Computed formation energy, longitudinal speed of sound and mean nearest-neighbour distance for a set of crystals of three elements

The following table lists 12 crystals of three elements together with their formation energy, longitudinal speed of sound and mean nearest-neighbour distance, values that were obtained from PET-OMAD-S calculations carried out in UPET 0.3.1.

```
crystal,structure,formation energy (eV/atom),longitudinal speed of sound (km/s),mean nearest-neighbour distance (Å)
Ba3Ge2Pb7,C2/m,-0.360,2.3,3.17
La4PTe3,Pm-3m,-1.398,3.4,3.15
MgPtPb,Imma,-0.382,3.2,2.76
YSc3P4,R-3m,-1.572,6.8,2.66
Ta2AsP,Pc,-0.797,5.2,2.54
Si3Ge2Sn,P3m1,0.083,5.2,2.43
CdZnS2,P-4m2,-0.716,4.7,2.38
In4BP5,Cm,-0.088,5.1,2.32
B4Sb3As,P-43m,0.301,5.9,2.17
HfTi3C4,P-43m,-0.131,6.3,2.05
PtAsN,P2_13,0.005,5.4,1.99
NbSiC2,R3m,0.106,7.8,1.95
```

- As a rough tendency, rather than a strict rule, the longitudinal speed of sound is lower for those crystals whose mean nearest-neighbour distance is larger.
- An exception can be seen in YSc3P4 compared with In4BP5, since YSc3P4 has a larger mean nearest-neighbour distance (2.66 Å as opposed to 2.32 Å) but a higher longitudinal speed of sound (6.8 km/s as opposed to 5.1 km/s).
- The comparison of Ta2AsP with CdZnS2 gives a further exception. Here the larger mean nearest-neighbour distance belongs to Ta2AsP (2.54 Å, against 2.38 Å for CdZnS2), while the longitudinal speed of sound of Ta2AsP, at 5.2 km/s, is higher than the 4.7 km/s found for CdZnS2.
- Within this set, NbSiC2 has the highest longitudinal speed of sound, at 7.8 km/s, whereas Ba3Ge2Pb7 has the lowest longitudinal speed of sound, at 2.3 km/s.